To get a feel for how such data can be read, we start from a table of 15 aluminium-doped crystals. Their change in volume per atom, density of states near the Fermi level and distance to the site's neighbours were calculated with PBEsol in GPAW 26.7.0.

| crystal | crystal structure | defect | change in volume (%) | DOS within 0.4 eV of the Fermi level (states/eV per atom) | mean distance to neighbours (Å) |
|---|---|---|---|---|---|
| LuOs3B2 | P6/mmm | Al-doped, cell of 36 atoms | 2.3 | 0.61 | 2.475 |
| CaSi2 | R-3m | Al-doped, cell of 24 atoms | 1.4 | 0.23 | 2.465 |
| TaSiC2 | P3m1 | Al-doped, cell of 36 atoms | 0.8 | 0.27 | 2.045 |
| Si4GeC3 | Pmm2 | Al-doped, cell of 32 atoms | 0.4 | 0.07 | 2.018 |
| BaGa2H2 | P-3m1 | Al-doped, cell of 30 atoms | 0.4 | 0.07 | 1.710 |
| Si5C | P-6m2 | Al-doped, cell of 36 atoms | 0.3 | 0.17 | 2.362 |
| YGa2 | P6/mmm | Al-doped, cell of 24 atoms | 0.2 | 0.48 | 2.431 |
| SiGe5C2 | R3m | Al-doped, cell of 32 atoms | 0.0 | 0.16 | 2.356 |
| TaGa3 | I4/mmm | Al-doped, cell of 36 atoms | 0.0 | 0.23 | 2.809 |
| Ge | Ia-3 | Al-doped, cell of 32 atoms | −0.2 | 0.19 | 2.499 |
| Be4GaRe | F-43m | Al-doped, cell of 24 atoms | −0.3 | 0.48 | 2.591 |
| Pd | fcc | Al-doped, cell of 27 atoms | −0.3 | 1.48 | 2.712 |
| LuInAu2 | Heusler | Al-doped, cell of 32 atoms | −0.7 | 0.36 | 2.796 |
| Si4GeC | P3m1 | Al-doped, cell of 24 atoms | −1.0 | 0.16 | 1.972 |
| SiSnC2 | R3m | Al-doped, cell of 28 atoms | −2.0 | 0.12 | 1.973 |

- If we separate the crystals that contain silicon from the others, we find a mean density of states near the Fermi level of 0.17 states/eV per atom for these 7 and 0.49 states/eV per atom for the remaining ones.
- As a rule of thumb for this table, a higher density of states near the Fermi level mostly comes with a larger distance to the site's neighbours, even if not every pair of crystals follows it.
- Not every pair follows the trend, however. Al-doped LuOs3B2 has a higher density of states near the Fermi level than Al-doped TaGa3, with 0.61 states/eV per atom compared with 0.23 states/eV per atom, but its distance to the site's neighbours of 2.475 Å is smaller than the 2.809 Å of Al-doped TaGa3.